This table lists the lattice parameter a, Debye temperature and minimum optical phonon frequency of 10 crystals of the Cu3Au type, as calculated with MACE-MPA-0 in MACE.

```
crystal,a (Å),elastic Debye temperature (K),min. optical phonon at Γ (cm⁻¹)
Al3In,4.224,234.5,100.2
Al3Ag,4.056,203.6,87.7
TiAl3,3.960,582.3,230.3
AuRh3,3.915,342.0,113.7
VPd3,3.911,404.9,119.7
Pd3Ru,3.906,344.5,118.3
Ir3Si,3.827,367.3,-79.5
Ni3Au,3.701,355.6,121.8
Co3Ru,3.607,492.7,134.5
Ni3Si,3.506,528.1,166.5
```

Minimum optical phonon frequency and Debye temperature tend to rise together here: a higher Debye temperature mostly comes with a higher minimum optical phonon frequency. One exception is Ir3Si: its Debye temperature is higher than that of AuRh3 (367.3 K against 342.0 K), yet its minimum optical phonon frequency is lower (−79.5 cm⁻¹ against 113.7 cm⁻¹). The highest Debye temperature in the table belongs to TiAl3 (582.3 K), the lowest to Al3Ag (203.6 K). Negative entries in the frequency table below should be read as imaginary frequencies. Where they occur, the structure is not stable in this form.